Listed here are 12 crystals that contain carbon together with their longitudinal speed of sound, Poisson's ratio and minimum optical phonon frequency. The values were computed with MACE-MPA-0 in MACE.

```
crystal     structure  longitudinal speed of sound (km/s)  Poisson's ratio  min. optical phonon at Γ (cm⁻¹)
VWC2              R3m                                 5.1           0.4239                             86.0
Ta3VC2       P6_3/mmc                                 5.3           0.3585                             26.4
HfVWC2            R3m                                 5.7           0.3326                             86.2
ZrNbSiC           R3m                                 6.1           0.3175                            126.1
ZnSiCS           P3m1                                 6.7           0.3074                            110.5
Li6SeC          P-6m2                                 5.6           0.3059                            114.0
TiNbAsC        P4/mmm                                 6.9           0.2944                           -221.5
GePb6C5          P31m                                 3.5           0.2938                             51.1
TaMoC2         P4/mmm                                 7.4           0.2925                             62.1
Ti3Nb3C2N4       P3m1                                 8.3           0.2867                             84.8
Ti3AlC          Pm-3m                                 8.0           0.2664                            180.2
Ta2Nb2VC5         R3m                                 7.7           0.2561                             83.2
```

The highest minimum optical phonon frequency in the table is that of Ti3AlC, at 180.2 cm⁻¹, and the lowest is that of TiNbAsC, at -221.5 cm⁻¹. No clear connection between the minimum optical phonon frequency and the longitudinal speed of sound is apparent in these data. A nearly equal minimum optical phonon frequency (86.0 cm⁻¹ for VWC2, 84.8 cm⁻¹ for Ti3Nb3C2N4) does not bring an equal longitudinal speed of sound here: the values are 5.1 km/s and 8.3 km/s. The phonon frequencies are listed below. Where a value is negative, the frequency is imaginary, which means the structure is not stable in this form.